### Results for crystals of space group Fm-3m that contain fluorine: density and mean nearest-neighbour distance

Listed below are the density and mean nearest-neighbour distance of 9 crystals of space group Fm-3m that contain fluorine, as calculated with AM05 using SIESTA.

```
crystal	density (g/cm³)	mean nearest-neighbour distance (Å)
NaSbF6	2.87	1.973
K2NaScF6	2.77	2.238
RbKCd2F6	4.39	2.404
Cs2PtF6	5.16	2.233
Cs2PdF6	4.55	2.202
NaPF6	2.30	1.718
Rb2MnF6	3.53	2.095
NaNF6	2.19	1.654
NaAsF6	2.61	1.838
```

The highest density in the table is found for Cs2PtF6, at 5.16 g/cm³, and the lowest for NaNF6, at 2.19 g/cm³. Where the density is higher, the mean nearest-neighbour distance is mostly larger too. Counter to this tendency, the mean nearest-neighbour distance of Cs2PtF6 (2.233 Å) is smaller than that of RbKCd2F6 (2.404 Å), even though the density of Cs2PtF6 is higher (5.16 g/cm³ vs 4.39 g/cm³).